**Values of minimum optical phonon frequency, elastic constant C33 and volume per atom in crystals of three elements**

This table covers 10 crystals of three elements. Their minimum optical phonon frequency, elastic constant C33 and volume per atom were obtained from calculations with PET-OMAD-S+D3(BJ) in UPET.

| crystal | min. optical phonon at Γ (cm⁻¹) | C33 (GPa) | volume per atom (Å³) |
|---|---|---|---|
| Ca2BrCl3 (P-6m2) | 28.90 | 124 | 33.089 |
| Cd2PI (P3m1) | 32.82 | 56 | 29.375 |
| KAuCl4 (I4/mcm) | 18.84 | 26 | 26.508 |
| In5SbP4 (R3m) | 18.11 | 115 | 26.226 |
| AlGa2As3 (P3m1) | 50.86 | 137 | 22.095 |
| CaAl2S4 (spinel) | 119.53 | 108 | 20.119 |
| YInN2 (I4_1/amd) | 126.92 | 335 | 13.187 |
| ZrSiC2 (R3m) | 138.31 | 337 | 12.941 |
| HfSiC2 (R3m) | 126.44 | 346 | 12.786 |
| ZrSi5C6 (P31m) | 181.58 | 407 | 10.969 |

The elastic constant C33 is highest for ZrSi5C6, with 407 GPa, and lowest for KAuCl4, with 26 GPa. On the whole, the elastic constant C33 falls as the volume per atom rises, though the trend admits exceptions. Ca2BrCl3 has a larger volume per atom than KAuCl4 (33.089 Å³ against 26.508 Å³), yet its elastic constant C33 is higher, at 124 GPa against 26 GPa.